Let's look at 9 bismuth-doped crystals. We use VASP with mBJ to calculate their maximum gap near the Fermi level and maximum atomic spin moment, and the table sums them up. Before these calculations, we relax the crystal structures with a different method, PBEsol.

| crystal | crystal structure | defect | max. gap near the Fermi level (eV) | max. spin moment of an atom (μB) |
|---|---|---|---|---|
| MgO | rock salt | Bi-doped, cell of 32 atoms | 4.354 | 0.31 |
| CaMgSi2O6 | C2/c | Bi-doped, cell of 40 atoms | 3.817 | 0.41 |
| ZrHf3O8 | I-42m | Bi-doped, cell of 24 atoms | 3.466 | 0.17 |
| KAlGeO4 | P31c | Bi-doped, cell of 42 atoms | 3.350 | 0.28 |
| ZnCd5Se6 | R3 | Bi-doped, cell of 24 atoms | 1.811 | 0.38 |
| Si5GeN8 | I-4 | Bi-doped, cell of 28 atoms | 1.671 | 0.18 |
| MgZn2CdS4 | Amm2 | Bi-doped, cell of 32 atoms | 1.557 | 0.37 |
| Zn4SeS3 | Pmm2 | Bi-doped, cell of 32 atoms | 1.337 | 0.48 |
| Si3Ge3N8 | R3 | Bi-doped, cell of 28 atoms | 1.334 | 0.26 |

Sorting by maximum atomic spin moment doesn't sort the crystals by maximum gap near the Fermi level in any clear way. The maximum gap near the Fermi level runs from 1.334 eV for Bi-doped Si3Ge3N8 up to 4.354 eV for Bi-doped MgO.